Calculated effective electron mass and minimum direct gap are given for 9 crystals that contain sodium. The calculations were done with SCAN in GPAW 26.7.0. Relaxation of the structures was done beforehand, with r2SCAN. The mean atomic mass is not a result of the calculations. It follows from the formula.

| crystal | electron mass (mₑ) | mean atomic mass (u) | minimum direct gap (eV) |
|---|---|---|---|
| Na3AlF6 (Fm-3m) | 0.58 | 21 | 7.0 |
| Na3ScF6 (Fm-3m) | 0.60 | 23 | 6.5 |
| Na3GaF6 (Fm-3m) | 0.56 | 25 | 6.4 |
| Na3InF6 (Fm-3m) | 0.58 | 30 | 5.6 |
| NaLiNb2O6 (R3) | 1.39 | 31 | 3.8 |
| K2NaRhF6 (Fm-3m) | 1.95 | 32 | 2.7 |
| KNaNb2O6 (R3) | 0.83 | 34 | 2.9 |
| Rb2NaRhF6 (Fm-3m) | 1.99 | 41 | 2.7 |
| NaTl2RhF6 (Fm-3m) | 0.91 | 65 | 2.4 |

On the whole, the effective electron mass is smaller in crystals whose minimum direct gap is larger. The trend is not without exceptions. Na3AlF6 is an exception. Its minimum direct gap is larger than that of Na3GaF6 (7.0 eV against 6.4 eV). Yet its effective electron mass, 0.58 mₑ, is larger than that of Na3GaF6, 0.56 mₑ. The effective electron mass ranges from 0.56 mₑ for Na3GaF6 to 1.99 mₑ for Rb2NaRhF6.